### Results for point defects in crystals that contain mercury: distance to the site's neighbours and change in volume per atom

The table lists the distance to the site's neighbours and change in volume per atom of 14 point defects in crystals that contain mercury, which I calculated with PET-MAD-S 1.6 in UPET.

\begin{tabular}{lrrrr}
\hline
crystal & crystal structure & defect & mean distance to neighbours (Å) & change in volume (\%) \\
\hline
ZnCdHgTe3 & P3m1 & Bi-doped, −2.4\% biaxial strain in the (0001) plane, cell of 24 atoms & 3.01 & 2.752 \\
Cd5HgSe4S2 & P3m1 & 20\% In & 2.62 & 2.093 \\
CdHgS2 & Cm & 25\% Bi & 2.72 & 1.661 \\
ZnHgSeS & Cm & 25\% Au, −3\% biaxial strain in the (10-10) plane & 2.52 & 1.430 \\
Hg5TeS4 & I-4m2 & 12.5\% As & 2.55 & 1.340 \\
Cd3Hg2SeS4 & R3m & 25\% In & 2.55 & 0.809 \\
Li4HgRh2Si & R3m & Ge-doped, cell of 32 atoms & 2.57 & 0.762 \\
Zn4Hg2Te3Se3 & P3m1 & Bi-doped, cell of 36 atoms & 2.66 & 0.315 \\
ZnCd5Hg2Se8 & Cm & As-doped, cell of 32 atoms & 2.56 & -0.005 \\
MgCdHgS3 & P3m1 & In-doped, cell of 24 atoms & 2.49 & -0.201 \\
In2HgSe4 & I-4 & Au-doped, cell of 35 atoms & 2.61 & -1.009 \\
InHgPt & P3m1 & Si-doped, cell of 36 atoms & 2.49 & -1.185 \\
Cd5HgO6 & C2/m & Ga-doped, cell of 36 atoms & 2.07 & -1.239 \\
Cd3HgS4 & P-43m & Zn-doped, cell of 32 atoms & 2.36 & -1.860 \\
\hline
\end{tabular}

Broadly, the change in volume per atom rises with the distance to the site's neighbours across the table, though not in every case. An exception to this tendency: Au-doped In2HgSe4 has a distance to the site's neighbours of 2.61 Å, above the 2.52 Å of ZnHgSeS with 25% Au, but its change in volume per atom (-1.009 %) is smaller than that of ZnHgSeS with 25% Au (1.430 %). Bi-doped Zn4Hg2Te3Se3 and Hg5TeS4 with 12.5% As are a further exception: Bi-doped Zn4Hg2Te3Se3 has the larger distance to the site's neighbours (2.66 Å against 2.55 Å), yet its change in volume per atom is smaller than that of Hg5TeS4 with 12.5% As (0.315 % against 1.340 %). ZnHgSeS with 25% Au and Si-doped InHgPt have nearly the same distance to the site's neighbours (2.52 Å and 2.49 Å) but clearly different changes in volume per atom (1.430 % and -1.185 %).